The table below lists the outward shift of the neighbours and defect formation energy of 20 titanium vacancies. All values were calculated with PBEsol in the unnamed plane-wave code.

\begin{tabular}{lrrrr}
\hline
crystal & crystal structure & defect & mean outward shift of neighbours (Å) & defect formation energy (eV) \\
\hline
ZrTiH2 & Pmmm & Ti vacancy, cell of 31 atoms & -0.15 & 2.8 \\
Ti5Ga4 & P6\_3/mcm & Ti vacancy (11-fold site), cell of 35 atoms & -0.10 & 0.7 \\
TiVGe4 & F222 & Ti vacancy, cell of 35 atoms & -0.07 & 2.7 \\
Ti5Ge3 & P6\_3/mcm & Ti vacancy (8-fold site), cell of 31 atoms & -0.06 & 1.3 \\
Ti6AlInC2 & P4/mmm & Ti vacancy (site 3 of 3), cell of 29 atoms & -0.06 & 3.3 \\
Hf3Ti2Ga3 & P6\_3/mcm & Ti vacancy, cell of 31 atoms & -0.03 & 3.1 \\
TiNbAl2Ru4 & R-3m & Ti vacancy, cell of 31 atoms & -0.03 & 5.2 \\
Ti3Sn & Cu3Au type & Ti vacancy, cell of 31 atoms & -0.01 & 1.2 \\
HfTiSi4 & F222 & Ti vacancy, cell of 35 atoms & -0.01 & 4.4 \\
Ti3W3C5 & Cm & Ti vacancy (site 1 of 2), cell of 32 atoms & 0.00 & 5.2 \\
Ti3CN2 & C2/m & Ti vacancy (site 3 of 4), cell of 35 atoms & 0.06 & 5.7 \\
TiTeS & – & Ti vacancy, sheet, cell of 35 atoms & 0.07 & 4.0 \\
Ti2CN & C2/m & Ti vacancy (next to 3 C and 3 N), cell of 31 atoms & 0.07 & 6.0 \\
KLaTi2O6 & Amm2 & Ti vacancy, cell of 39 atoms & 0.11 & 14.8 \\
ZrTiN2 & P4/mmm & Ti vacancy, cell of 31 atoms & 0.12 & 3.1 \\
BaSrTi2O6 & Pmm2 & Ti vacancy, cell of 29 atoms & 0.12 & 15.0 \\
ZrTi3O8 & Cmmm & Ti vacancy (site 2 of 2), cell of 23 atoms & 0.14 & 15.4 \\
Ba3Ti2TaO9 & Cmmm & Ti vacancy, cell of 29 atoms & 0.18 & 9.9 \\
Ti3SeS5 & – & Ti vacancy (next to 5 S and 1 Se), sheet, cell of 26 atoms & 0.28 & 5.8 \\
HfTi3O8 & Immm & Ti vacancy (site 1 of 2), cell of 35 atoms & 0.31 & 13.8 \\
\hline
\end{tabular}

Crystals with a higher defect formation energy mostly have a larger outward shift of the neighbours as well, though this is a tendency and not a strict rule. The Ti vacancy in TiNbAl2Ru4 and the Ti vacancy in ZrTiN2 go against this trend. The Ti vacancy in TiNbAl2Ru4 has the higher defect formation energy of the two (5.2 eV against 3.1 eV), yet its outward shift of the neighbours (-0.03 Å) is smaller than that of the Ti vacancy in ZrTiN2 (0.12 Å). The Ti vacancy in Ti6AlInC2 and the Ti vacancy in Ti3Sn do not follow the tendency either. Although the defect formation energy of the Ti vacancy in Ti6AlInC2 is higher (3.3 eV versus 1.2 eV), the Ti vacancy in Ti6AlInC2 has an outward shift of the neighbours that is smaller than that of the Ti vacancy in Ti3Sn, -0.06 Å versus -0.01 Å. If we separate out the 5 crystals that contain oxygen, their mean outward shift of the neighbours comes to 0.17 Å, against 0.01 Å for the rest. With defect formation energies of 5.7 eV and 5.8 eV, the Ti vacancy in Ti3CN2 and the Ti vacancy in Ti3SeS5 are hardly different in this respect. Their outward shifts of the neighbours, 0.06 Å and 0.28 Å, are clearly apart. We treat only neutral defects, and the defect energies assume that atoms are exchanged with the pure elements.